## Results for films with (110) faces that contain aluminium: mean nearest-neighbour distance and surface energy

Below are calculated values for 8 films with (110) faces that contain aluminium. The table gives the mean nearest-neighbour distance and surface energy, computed with PET-MAD-S 1.6 in UPET.

```
crystal       crystal structure    film  mean nearest-neighbour distance (Å)  surface energy (J/m²)
AlIr(110)             CsCl type   6.3 Å                               2.5626                  2.308
GaAlN2(110)              P4/mmm   6.2 Å                               2.0316                  1.291
Al(110)                     fcc   7.1 Å                               2.7677                  1.114
TiAl(110)                P4/mmm  10.0 Å                               2.7841                  1.909
AlCo(110)             CsCl type  10.1 Å                               2.4047                  2.418
YAlSi(110)                 Cmcm  14.8 Å                               2.7098                  1.541
CaAl2C2(110)               P2/m   7.5 Å                               2.0507                  0.634
AlRh(110)             CsCl type   4.2 Å                               2.5321                  2.179
```

At the top of the range in surface energy is AlCo(110), with 2.418 J/m². At the bottom is CaAl2C2(110), with 0.634 J/m². Here the mean nearest-neighbour distance and the surface energy seem unrelated. Neither tracks the other in a clear way. Compare Al(110) (mean nearest-neighbour distance 2.7677 Å, surface energy 1.114 J/m²) with TiAl(110) (mean nearest-neighbour distance 2.7841 Å, surface energy 1.909 J/m²). The mean nearest-neighbour distances nearly match, the surface energies do not.